Crystals that contain oxygen and their calculated band gaps

The table below lists the band gaps of 10 crystals that contain oxygen, as calculated with LDA (VWN) in FLEUR. Before these calculations, the crystal structures had been relaxed with a different method, r2SCAN. The mean atomic mass listed here is derived from the formula, not computed by the workflow.

```
crystal                   band gap (eV)  mean atomic mass (u)
Ba2PdO3 (Immm)                    0.000                  71.5
MgCd2TeO6 (Fm-3m)                 0.000                  47.3
ZrO (P-62m)                       0.000                  53.6
LaZnPO (R-3m)                     0.985                  62.8
BSbO4 (I4_1/amd)                  1.665                  32.8
PbTiO3 (P4mm)                     1.754                  60.6
KTaO3 (cubic perovskite)          2.064                  53.6
YAlO3 (cubic perovskite)          2.790                  32.8
Ca3ZnO4 (R-3m)                    3.117                  31.2
Al3GaO6 (R-3)                     4.855                  24.7
```

Comparing the columns shows that a smaller band gap mostly accompanies a higher mean atomic mass, even if the pattern has exceptions. The tendency does not hold for PbTiO3 and MgCd2TeO6. Here the crystal with the higher mean atomic mass is PbTiO3 (60.6 u against 47.3 u), but the band gap of PbTiO3 (1.754 eV) is larger than that of MgCd2TeO6 (0.000 eV).

The measured band gaps are usually larger than those calculated with LDA (VWN).